Crystals of space group P6_3/mcm compared by density, volume per atom and formation energy

The table covers 16 crystals of space group P6_3/mcm. For each one it lists the density, volume per atom and formation energy, as calculated in VASP 6.6.1 with r2SCAN.

| crystal | density (g/cm³) | volume per atom (Å³) | formation energy (eV/atom) |
|---|---|---|---|
| Li2CS3 | 2.1 | 15.96 | -0.6429 |
| Li2CO3 | 2.6 | 8.00 | -2.0267 |
| Li2Se3C | 3.9 | 18.84 | -0.4047 |
| In2CO3 | 5.1 | 15.81 | -1.0525 |
| Nb5P6 | 5.8 | 17.01 | -0.7581 |
| Ti3V2Ge3 | 6.4 | 15.03 | -0.6735 |
| Nb5As6 | 7.3 | 18.87 | -0.4873 |
| Zr5As4 | 7.4 | 18.87 | -1.1241 |
| Nb5N6 | 7.5 | 11.12 | -1.3383 |
| Tl2CO3 | 7.8 | 16.65 | -1.1785 |
| Zr5Sb4 | 7.8 | 22.28 | -0.7745 |
| Zr3Ta2Si3 | 8.4 | 17.82 | -0.8202 |
| Zr5CdPb3 | 9.7 | 22.75 | -0.3605 |
| Th5Sn3 | 10.0 | 31.34 | -0.5757 |
| Th5Bi3 | 11.5 | 32.24 | -0.5197 |
| Hf5Ga3 | 11.8 | 19.38 | -0.5161 |

The largest volume per atom in the table belongs to Th5Bi3, at 32.24 Å³, and the smallest to Li2CO3, at 8.00 Å³. On the whole, density and volume per atom move in the same direction here. Crystals with a higher density mostly show a larger volume per atom.

Nb5N6 and Li2Se3C run against this: Nb5N6 has the higher density (7.5 g/cm³ against 3.9 g/cm³), yet its volume per atom is smaller (11.12 Å³ against 18.84 Å³). Recall the relation we use throughout: density equals mean atomic mass over volume per atom. If the mass is in u and the volume in Å³, the factor 1.6605 converts the result to g/cm³.